Calculated values of lattice parameter a, lattice parameter b and density of states near the Fermi level are given for 6 crystals of space group Pnnm that contain germanium. The calculations used PBEsol in VASP. The mean atomic mass is not a calculated result but follows from the formula.

| crystal | a (Å) | mean atomic mass (u) | b (Å) | DOS within 0.2 eV of the Fermi level (states/eV per atom) |
|---|---|---|---|---|
| CoCuGe2 | 4.87 | 66.9 | 6.4731 | 0.534 |
| NiCuGe2 | 4.89 | 66.9 | 6.3931 | 0.380 |
| PtGe2 | 5.77 | 113.4 | 6.2203 | 0.352 |
| CuPtGe2 | 5.13 | 101.0 | 6.4068 | 0.344 |
| ZnPtGe2 | 5.05 | 101.4 | 6.5013 | 0.334 |
| CrGeTe2 | 6.70 | 95.0 | 7.1755 | 0.276 |

Values of lattice parameter a range from 4.87 Å for CoCuGe2 to 6.70 Å for CrGeTe2. The lattice parameter a and the density of states near the Fermi level broadly run in opposite directions: crystals with a larger lattice parameter a generally have a lower density of states near the Fermi level. PtGe2 and ZnPtGe2 run against this: PtGe2 has the larger lattice parameter a (5.77 Å against 5.05 Å), yet its density of states near the Fermi level is higher, 0.352 states/eV per atom against 0.334 states/eV per atom. With lattice parameter a values of 4.87 Å and 4.89 Å, CoCuGe2 and NiCuGe2 are nearly matched, while their density of states near the Fermi level values of 0.534 states/eV per atom and 0.380 states/eV per atom are not.